## A comparison of maximum gap near the Fermi level, maximum atomic spin moment, maximum shift of a host atom and outward shift of the neighbours across point defects in crystals that contain copper

This section turns to 7 point defects in crystals that contain copper, whose maximum gap near the Fermi level, maximum atomic spin moment, maximum shift of a host atom and outward shift of the neighbours were computed with PBE as implemented in the unnamed code and are listed in the table that follows.

| crystal | crystal structure | defect | max. gap near the Fermi level (eV) | max. spin moment of an atom (μB) | max. shift of a host atom (Å) | mean outward shift of neighbours (Å) |
|---|---|---|---|---|---|---|
| GaInCu2O4 | P-6m2 | Cu-on-In antisite, cell of 48 atoms | 0.3 | 0.8 | 0.1 | -0.10 |
| CuAsH2O4 | Pna2_1 | H vacancy (site 2 of 2), cell of 31 atoms | 0.6 | 0.2 | 0.6 | 0.03 |
| InCuO2 | R-3m | In vacancy, cell of 27 atoms | 0.8 | 0.2 | 0.3 | 0.27 |
| NbCu3Se3S | R3m | Nb vacancy, cell of 31 atoms | 0.9 | 0.1 | 0.2 | -0.14 |
| Li2CuWMoO8 | P1 | Cu-on-Li antisite (site 2 of 2), cell of 26 atoms | 1.1 | 0.5 | 0.1 | -0.03 |
| Ba2NaCu2AgO4 | P-1 | Ba vacancy, cell of 29 atoms | 1.8 | 0.2 | 1.2 | 0.30 |
| CsCu2Br3 | Cmcm | Cs vacancy, cell of 23 atoms | 2.0 | 0.1 | 0.4 | 0.04 |

Looking across the table, the maximum shift of a host atom is mostly larger where the outward shift of the neighbours is larger, even if this does not hold for every pair of crystals. The comparison between the In vacancy in InCuO2 and the H vacancy in CuAsH2O4 does not fit this picture. The outward shift of the neighbours of the In vacancy in InCuO2 is 0.27 Å, larger than the 0.03 Å of the H vacancy in CuAsH2O4, but the maximum shift of a host atom of the In vacancy in InCuO2 is smaller, at 0.3 Å compared with 0.6 Å.